## Band gaps of crystals of four elements

In this experiment 8 crystals of four elements were calculated with PBE+U in GPAW, and their band gaps are set out below. Before these calculations, all structures were relaxed with PBEsol. The mean atomic mass is fixed by the composition and is not an outcome of the calculations.

| crystal | band gap (eV) | mean atomic mass (u) |
|---|---|---|
| Re2WMoO12 (P4mm) | 0.000 | 52.76 |
| Ba2FeMoO6 (Fm-3m) | 0.000 | 52.24 |
| HfCuPbO4 (I4mm) | 0.000 | 73.32 |
| Li4TaCo3O8 (R-3m) | 0.153 | 32.09 |
| AlInSn2O6 (R3) | 1.168 | 47.52 |
| Zn2GeSnO6 (R3) | 1.374 | 41.81 |
| CsNaNiF6 (F-43m) | 2.537 | 36.51 |
| V2ZnCdO7 (C2) | 2.595 | 35.61 |

Sorting the table by band gap shows the mean atomic mass decreasing for the most part. An exception is Zn2GeSnO6: its band gap is larger than that of Li4TaCo3O8 (1.374 eV against 0.153 eV), yet its mean atomic mass is higher (41.81 u against 32.09 u).